Platinum-doped crystals: calculated change in volume per atom and distance to the site's neighbours

Using EAM in LAMMPS, we computed the change in volume per atom and distance to the site's neighbours of 10 platinum-doped crystals. The table summarizes what came out.

| crystal | crystal structure | defect | change in volume (%) | mean distance to neighbours (Å) |
|---|---|---|---|---|
| FeCoNi | Imm2 | Pt-doped, cell of 27 atoms | 0.44 | 2.5345 |
| Pd | fcc | Pt-doped, cell of 27 atoms | -0.08 | 2.7430 |
| FeNiCu | P3m1 | Pt-doped, cell of 27 atoms | -0.07 | 2.5499 |
| Fe9Co7 | Pm-3m | Pt-doped, cell of 32 atoms | -0.11 | 2.4813 |
| FeCo3 | P4/mmm | Pt-doped, cell of 32 atoms | 0.53 | 2.5425 |
| FeNi | P4/mmm | Pt-doped, cell of 32 atoms | -0.33 | 2.5403 |
| Fe | bcc | Pt-doped, cell of 32 atoms | -0.58 | 2.4937 |
| ZrFe2 | cubic Laves | Pt-doped, cell of 24 atoms | 1.42 | 2.4832 |
| Ag | fcc | Pt-doped, cell of 27 atoms | -0.93 | 2.8586 |
| FeCo | CsCl type | Pt-doped, cell of 32 atoms | -0.11 | 2.4794 |

There is no clear connection here between change in volume per atom and distance to the site's neighbours. The largest change in volume per atom in the table belongs to Pt-doped ZrFe2, and the smallest change in volume per atom belongs to Pt-doped Ag.